Calculated density of states near the Fermi level and Fermi velocity are tabulated for 19 crystals that contain nickel. Calculations were done with r2SCAN in VASP 6.6.1. Relaxation of the structures was done earlier, with PBEsol, a different method. The mean atomic mass is not a calculated result. It follows from the formula.

| crystal | mean atomic mass (u) | DOS within 0.2 eV of the Fermi level (states/eV per atom) | mean Fermi velocity (×10⁵ m/s) |
|---|---|---|---|
| NiSnSb2 (R3m) | 105.23 | 0.602 | 5.894 |
| FeNiTe2 (P-3m1) | 92.43 | 0.854 | 3.194 |
| Fe2NiPt (Pmm2) | 91.37 | 0.838 | 3.157 |
| CoNiSn2 (P-3m1) | 88.76 | 0.568 | 6.031 |
| HfNiSi2 (P4/mmm) | 73.34 | 0.422 | 5.427 |
| Co2NiRh (Pmm2) | 69.87 | 0.636 | 3.836 |
| MnFeNiPd (P3m1) | 68.97 | 1.239 | 2.738 |
| MnNiSe2 (R-3m) | 67.89 | 0.760 | 4.058 |
| NiAs (NiAs type) | 66.81 | 0.485 | 5.999 |
| Co2NiCu (R3m) | 60.03 | 0.789 | 3.628 |
| Co3Ni (Cu3Au type) | 58.87 | 0.768 | 3.665 |
| FeCoNi2 (R-3m) | 58.04 | 0.902 | 3.536 |
| MnFeNi2 (I-4m2) | 57.04 | 0.428 | 4.694 |
| MnFeNi2 (Pmmm) | 57.04 | 0.616 | 4.228 |
| MnFeNi (P3m1) | 56.49 | 1.191 | 2.919 |
| NiS (rock salt) | 45.38 | 0.594 | 7.404 |
| YNiC2 (Amm2) | 42.91 | 0.274 | 3.983 |
| NiB (Cmcm) | 34.75 | 0.263 | 5.239 |
| Be3Ni (I4/mmm) | 21.43 | 0.231 | 7.215 |

- Where the density of states near the Fermi level is higher, the Fermi velocity is usually lower.
- Compare NiSnSb2 (density of states near the Fermi level 0.602 states/eV per atom, Fermi velocity 5.894 ×10⁵ m/s) with YNiC2 (density of states near the Fermi level 0.274 states/eV per atom, Fermi velocity 3.983 ×10⁵ m/s). NiSnSb2 has the higher density of states near the Fermi level, yet the higher Fermi velocity.
- The tendency is also broken by NiS and NiB. The density of states near the Fermi level of NiS is higher than that of NiB (0.594 states/eV per atom compared with 0.263 states/eV per atom), yet NiS shows a higher Fermi velocity (7.404 ×10⁵ m/s compared with 5.239 ×10⁵ m/s).
- The Fermi velocity ranges from 2.738 ×10⁵ m/s for MnFeNiPd to 7.404 ×10⁵ m/s for NiS.
- The mean Fermi velocity is 3.495 ×10⁵ m/s for the 7 crystals that contain iron and 5.198 ×10⁵ m/s for all others.